Calculations with HISS in the unnamed code provided the density and mean nearest-neighbour distance of 8 crystals that contain hafnium, which are presented in the following table.

| crystal | structure | density (g/cm³) | mean nearest-neighbour distance (Å) |
|---|---|---|---|
| HfW2 | cubic Laves | 16.698 | 2.83 |
| HfMo2 | cubic Laves | 11.558 | 2.81 |
| Hf4C3N | Pm-3m | 13.015 | 2.30 |
| HfN | NiAs type | 13.901 | 2.26 |
| Hf2N | Pnnm | 13.445 | 2.23 |
| Ba2HfTiO6 | P4/mmm | 7.359 | 2.16 |
| HfO2 | P4_2/nmc | 10.656 | 2.07 |
| HfSiC2 | P-4m2 | 7.395 | 1.99 |

Crystals with a higher density tend to have a larger mean nearest-neighbour distance as well, although the trend is not without exceptions. An exception is HfN. Its density (13.901 g/cm³) is higher than that of HfMo2 (11.558 g/cm³), yet its mean nearest-neighbour distance, 2.26 Å, is smaller than the 2.81 Å of HfMo2. With a density of 16.698 g/cm³, HfW2 stands at the top of the set. Ba2HfTiO6 stands at the bottom, with 7.359 g/cm³. The mean density is 13.454 g/cm³ for the 3 entries that contain nitrogen and 10.733 g/cm³ for all other entries.